Density of states near the Fermi level, change in volume per atom and distance to the site's neighbours of point defects in crystals that contain tungsten

Each row is one of 14 point defects in crystals that contain tungsten, and the columns give its density of states near the Fermi level, change in volume per atom and distance to the site's neighbours as calculated with r2SCAN using the unnamed plane-wave code.

<table>
<tr><th>crystal</th><th>crystal structure</th><th>defect</th><th>DOS within 0.4 eV of the Fermi level (states/eV per atom)</th><th>change in volume (%)</th><th>mean distance to neighbours (Å)</th></tr>
<tr><td>WSiGe</td><td>I4mm</td><td>11.1% In</td><td>0.214</td><td>2.41</td><td>2.75</td></tr>
<tr><td>W2B</td><td>I4/mcm</td><td>Zr-doped, cell of 24 atoms</td><td>0.477</td><td>1.65</td><td>2.81</td></tr>
<tr><td>WMoC2</td><td>Pmm2</td><td>25% Nb</td><td>0.250</td><td>1.39</td><td>2.24</td></tr>
<tr><td>W</td><td>bcc</td><td>12.5% Nb</td><td>0.388</td><td>1.39</td><td>2.76</td></tr>
<tr><td>W2MoSi4Ge2</td><td>Imm2</td><td>As-doped, cell of 27 atoms</td><td>0.164</td><td>0.95</td><td>2.68</td></tr>
<tr><td>W2MoN3</td><td>P-6m2</td><td>C-doped, +2% biaxial strain in the (0001) plane, cell of 24 atoms</td><td>0.341</td><td>0.84</td><td>2.19</td></tr>
<tr><td>Ta3WMo2</td><td>Amm2</td><td>25% Ag</td><td>0.759</td><td>0.76</td><td>2.98</td></tr>
<tr><td>TaW2</td><td>Fmmm</td><td>12.5% Nb, −1.2% biaxial strain in the (001) plane</td><td>0.575</td><td>0.71</td><td>2.96</td></tr>
<tr><td>Ta15W</td><td>Pm-3m</td><td>Zr-doped, cell of 32 atoms</td><td>1.223</td><td>0.71</td><td>2.94</td></tr>
<tr><td>W2Mo3Si3</td><td>Ibam</td><td>Al-doped, cell of 32 atoms</td><td>0.541</td><td>0.56</td><td>2.59</td></tr>
<tr><td>HfWO4</td><td>P-1</td><td>25% Nb</td><td>0.441</td><td>0.56</td><td>2.10</td></tr>
<tr><td>Ti3WSi3Ge</td><td>Pm</td><td>8.33% Al</td><td>0.525</td><td>0.39</td><td>2.79</td></tr>
<tr><td>WMo5</td><td>P2/m</td><td>25% Ta</td><td>0.516</td><td>0.35</td><td>2.75</td></tr>
<tr><td>Pt3W</td><td>I4/mmm</td><td>20% Re</td><td>0.629</td><td>-0.32</td><td>2.78</td></tr>
</table>

- Start with the extremes: the density of states near the Fermi level is highest for Zr-doped Ta15W, at 1.223 states/eV per atom, and lowest for As-doped W2MoSi4Ge2, at 0.164 states/eV per atom.
- There is a clear tendency in the table. Crystals whose density of states near the Fermi level is higher usually have a distance to the site's neighbours that is larger.
- An exception is Al-doped W2Mo3Si3: its density of states near the Fermi level is higher than that of W with 12.5% Nb (0.541 states/eV per atom against 0.388 states/eV per atom), yet its distance to the site's neighbours is smaller (2.59 Å against 2.76 Å).
- Mean density of states near the Fermi level: 0.852 states/eV per atom for the 3 crystals that contain tantalum, 0.408 states/eV per atom for all others.